**Band gaps of crystals that contain caesium**

For 9 crystals that contain caesium we calculated the band gaps with PBE0, using VASP, and collected the results in the table below. Keep in mind that the mean atomic mass is fixed by the formula alone and is not a calculated result.

| crystal | mean atomic mass (u) | band gap (eV) |
|---|---|---|
| CsSnBr3 (cubic perovskite) | 98.3 | 1.6 |
| Cs2SnI6 (Fm-3m) | 127.3 | 1.7 |
| CsH (rock salt) | 67.0 | 4.0 |
| CsH (CsCl type) | 67.0 | 4.3 |
| Cs3CdBr5 (I4/mcm) | 101.2 | 5.0 |
| CsI (P6_3/mmc) | 129.9 | 5.4 |
| CsBr (zinc blende) | 106.4 | 5.8 |
| CsBr (CsCl type) | 106.4 | 6.3 |
| CsCl (CsCl type) | 84.2 | 7.3 |

The largest band gap here is that of CsCl, 7.3 eV, and the smallest is that of CsSnBr3, 1.6 eV. Within this set, there is no clear link between mean atomic mass and band gap.